## Crystals of three elements: volume per atom and density

The table holds calculated volume per atom and density. It covers 8 crystals of three elements. The method is LDA, and the program is VASP. The mean atomic mass is not a result of the calculations. It follows from the formula.

```
crystal   structure  volume per atom (Å³)  mean atomic mass (u)  density (g/cm³)
Zn4SeS3        P3m1                19.395                    55            4.673
LiGaSe2       P-3m1                18.261                    59            5.333
Ga4SbP3       P-43m                21.505                    62            4.764
Mg3SeS2        P3m1                23.051                    36            2.593
In3Ni2Pd       Cmmm                17.327                    95            9.076
SiPbSb2         R3m                33.305                   120            5.968
HfSi2N4       I-42d                10.104                    42            6.825
Fe2PdPt        Pmmm                12.911                   103           13.286
```

The volume per atom ranges from 10.104 Å³ for HfSi2N4 to 33.305 Å³ for SiPbSb2. Where the volume per atom is larger, the density is usually lower.

SiPbSb2 and Zn4SeS3 run against this tendency. The volume per atom of SiPbSb2 is larger, at 33.305 Å³ against 19.395 Å³. Yet its density is higher, at 5.968 g/cm³ against 4.673 g/cm³. SiPbSb2 is denser than Zn4SeS3 despite a larger volume per atom. The reason is atomic mass. The atoms of SiPbSb2 weigh 120 u on average, and those of Zn4SeS3 weigh 55 u.